Calculations with r2SCAN, performed in the unnamed code, yield the net spin moment per atom and lattice parameter a of the 15 crystals with the Heusler structure listed below.

```
crystal  net moment per atom (μB)  a (Å)
MnGaRu2                      0.00  4.217
FeCo2Si                      1.50  5.600
VCo2Si                       0.75  5.630
VAlCo2                       0.50  5.720
MnAlFe2                      1.91  5.836
MnCo2Sn                      1.30  5.951
VFeRu2                       1.17  5.963
MnCo2Sb                      1.50  5.974
MnInNi2                      1.22  6.028
FeRu2Pb                      1.12  6.283
MnInPd2                      1.11  6.375
LaTiPt2                      0.44  6.899
TmInAu2                      0.40  6.950
TmInAg2                      0.39  6.951
SmLuIn2                      1.48  7.567
```

For the crystals in the table, the lattice parameter a does not follow the net spin moment per atom in any evident way.